We calculated the minimum direct gap, electron affinity and ionisation energy of 8 films with (11-20) faces that contain chlorine with PBE. The calculations used GPAW. The table gives the results. The structures come from an earlier relaxation with PBEsol.

| crystal | crystal structure | film | minimum direct gap (eV) | electron affinity (eV) | ionisation energy (eV) |
|---|---|---|---|---|---|
| Cd2AsCl(11-20) | P3m1 | 8.8 Å | 0.7 | 4.413 | 5.139 |
| RbBa2PCl2(11-20) | P-6m2 | 8.9 Å | 0.9 | 1.836 | 2.720 |
| Ca2SbCl(11-20) | P3m1 | 6.9 Å | 1.1 | 2.803 | 3.811 |
| LiAgCl2(11-20) | R-3m | 3.7 Å | 4.0 | 3.120 | 7.090 |
| RbKCl2(11-20) | R-3m | 9.0 Å | 4.1 | 1.452 | 5.583 |
| Na3YCl6(11-20) | R-3 | 10.5 Å | 4.3 | 2.636 | 6.939 |
| NaLiCl2(11-20) | R-3m | 11.3 Å | 4.8 | 1.682 | 6.445 |
| Li2BrCl(11-20) | P3m1 | 8.0 Å | 5.4 | 1.864 | 7.231 |

- For ionisation energy, Li2BrCl(11-20) stands at the top with 7.231 eV. RbBa2PCl2(11-20) stands at the bottom with 2.720 eV.
- A trend links the two properties. When the ionisation energy is higher, the minimum direct gap is usually larger as well.
- Compare LiAgCl2(11-20) with NaLiCl2(11-20). The ionisation energy of LiAgCl2(11-20) is higher, at 7.090 eV against 6.445 eV. But its minimum direct gap is smaller, at 4.0 eV against 4.8 eV.
- The 3 crystals that contain lithium have a mean ionisation energy of 6.922 eV. The others have a mean of 4.838 eV.